The table lists the density, mean nearest-neighbour distance and isotopically pure lattice thermal conductivity at 300 K of 8 crystals of three elements, as calculated with PET-OMAD-S+D3(BJ) in UPET 0.3.1.

| crystal | density (g/cm³) | mean nearest-neighbour distance (Å) | lattice thermal conductivity at 300 K, single isotopes (W/(m K)) |
|---|---|---|---|
| Ga8Sb7P (F-43m) | 5.7 | 2.5321 | 15.5 |
| CaZn2As2 (P-3m1) | 5.5 | 2.5630 | 5.4 |
| LiZnN (half-Heusler) | 5.2 | 2.0758 | 23.0 |
| ZnBeSe2 (Pmc2_1) | 5.1 | 2.2549 | 20.9 |
| Ga3AlAs4 (R3m) | 5.0 | 2.4274 | 27.5 |
| Al3InN4 (Pmm2) | 4.6 | 1.9139 | 79.5 |
| Ga8SbP7 (F-43m) | 4.5 | 2.3490 | 29.9 |
| Al2BP3 (Imm2) | 2.6 | 2.0959 | 67.4 |

Crystals with a higher density mostly have a lower isotopically pure lattice thermal conductivity at 300 K. One exception is given by Ga8Sb7P and CaZn2As2, with values of density of 5.7 g/cm³ and 5.5 g/cm³ and values of isotopically pure lattice thermal conductivity at 300 K of 15.5 W/(m K) and 5.4 W/(m K). Here the crystal with the higher density, Ga8Sb7P, has the higher isotopically pure lattice thermal conductivity at 300 K.

Averaged over the 3 crystals that contain aluminium, the isotopically pure lattice thermal conductivity at 300 K is 58.1 W/(m K). The remaining crystals average 18.9 W/(m K). The isotopically pure lattice thermal conductivity at 300 K is highest for Al3InN4 and lowest for CaZn2As2, with values of 79.5 W/(m K) and 5.4 W/(m K) respectively.